Crystals that contain sulfur: formation energy and net spin moment per atom

For 9 crystals that contain sulfur, the formation energy and net spin moment per atom were calculated with PBEsol in GPAW 26.7.0 and are given below. Unlike the other columns, the mean atomic mass does not come from the calculations but from the formula.

| crystal | structure | formation energy (eV/atom) | net moment per atom (μB) | mean atomic mass (u) |
|---|---|---|---|---|
| FeAg2SnS4 | Fmm2 | -0.255 | 0.00 | 64.8 |
| CoPb3S4 | Cmmm | -0.287 | 0.34 | 101.1 |
| MnGeS2 | P4/mmm | -0.372 | 0.00 | 47.9 |
| FeRh2S4 | C2/m | -0.485 | 0.00 | 55.7 |
| NaFeS2 | P4_12_12 | -0.670 | 0.00 | 35.7 |
| NiMo6S8 | R-3 | -0.694 | 0.04 | 59.4 |
| ZrVS4 | Pc | -1.093 | 0.17 | 45.1 |
| BaFe2S2O | Pmmn | -1.157 | 1.29 | 54.9 |
| Sr2MnS4 | I4/mmm | -1.383 | 0.45 | 51.2 |

Where the net spin moment per atom is larger, the formation energy is usually lower. The trend does not hold for CoPb3S4 compared with NaFeS2. With a net spin moment per atom of 0.34 μB against 0.00 μB, CoPb3S4 still has the higher formation energy, -0.287 eV/atom against -0.670 eV/atom.